## Band gap and density of crystals that contain sulfur

The table lists the band gap and density of 14 crystals that contain sulfur, calculated with PBEsol in VASP 6.6.1.

| crystal | structure | band gap (eV) | density (g/cm³) |
|---|---|---|---|
| Lu8Te3SO8 | P4/mmm | 0.6 | 9.573 |
| Pb2SO | R-3m | 0.0 | 9.112 |
| Pb4TeS3 | Pm-3m | 0.0 | 7.864 |
| Ge2Pb4TeSe4S | Amm2 | 0.5 | 7.399 |
| Cd2SO | P4/mmm | 0.0 | 6.846 |
| Mn2TeS | R-3m | 0.0 | 6.223 |
| Zn3Se2S | Immm | 0.0 | 6.098 |
| In2HgS4 | spinel | 0.4 | 5.755 |
| Ge2Bi2S5 | Cm | 0.4 | 5.563 |
| NaCu4Se3S | P3m1 | 0.0 | 5.536 |
| FeCo3S8 | R-3 | 0.0 | 5.216 |
| CuInS2 | P6_3/mmc | 0.9 | 4.482 |
| Ti2NbVS8 | P2/m | 0.0 | 3.877 |
| Y2MgS4 | spinel | 1.7 | 3.257 |

Sorting by band gap does not bring the density into any clear order.